The table lists the volume per atom, effective electron mass, static permittivity and electronic permittivity of 8 crystals of space group Cm, calculated with r2SCAN in the unnamed code.

```json
[
  {"crystal": "NaLi2TaSe3S", "volume per atom (Å³)": 34.146, "electron mass (mₑ)": 1.51, "static relative permittivity": 3.8, "electronic relative permittivity": 2.853},
  {"crystal": "CuAg2Se3C3N3", "volume per atom (Å³)": 23.341, "electron mass (mₑ)": 0.47, "static relative permittivity": 6.4, "electronic relative permittivity": 3.811},
  {"crystal": "CaMg5Se6", "volume per atom (Å³)": 27.651, "electron mass (mₑ)": 0.23, "static relative permittivity": 6.7, "electronic relative permittivity": 4.167},
  {"crystal": "CaMg3Se4", "volume per atom (Å³)": 28.377, "electron mass (mₑ)": 0.24, "static relative permittivity": 6.8, "electronic relative permittivity": 4.140},
  {"crystal": "Sc2SiSnO7", "volume per atom (Å³)": 12.868, "electron mass (mₑ)": 0.63, "static relative permittivity": 10.8, "electronic relative permittivity": 3.483},
  {"crystal": "NbGa2SbO8", "volume per atom (Å³)": 12.409, "electron mass (mₑ)": 0.45, "static relative permittivity": 14.4, "electronic relative permittivity": 3.994},
  {"crystal": "La4C4S3O", "volume per atom (Å³)": 21.801, "electron mass (mₑ)": 2.31, "static relative permittivity": 16.6, "electronic relative permittivity": 5.326},
  {"crystal": "Lu3YO6", "volume per atom (Å³)": 12.890, "electron mass (mₑ)": 0.45, "static relative permittivity": 19.8, "electronic relative permittivity": 4.197}
]
```

The smallest volume per atom belongs to NbGa2SbO8 (12.409 Å³), the largest volume per atom to NaLi2TaSe3S (34.146 Å³). When we move to crystals whose volume per atom is larger, the static permittivity mostly becomes lower. The tendency does not hold for CaMg3Se4 and CuAg2Se3C3N3. Although CaMg3Se4 has a larger volume per atom (28.377 Å³ against 23.341 Å³), its static permittivity is higher than that of CuAg2Se3C3N3 (6.8 against 6.4). The 4 crystals that contain selenium have a mean volume per atom of 28.379 Å³, the others a mean of 14.992 Å³.

Some of these crystals exist only on paper, and calculations like these cannot show whether all of them can be made.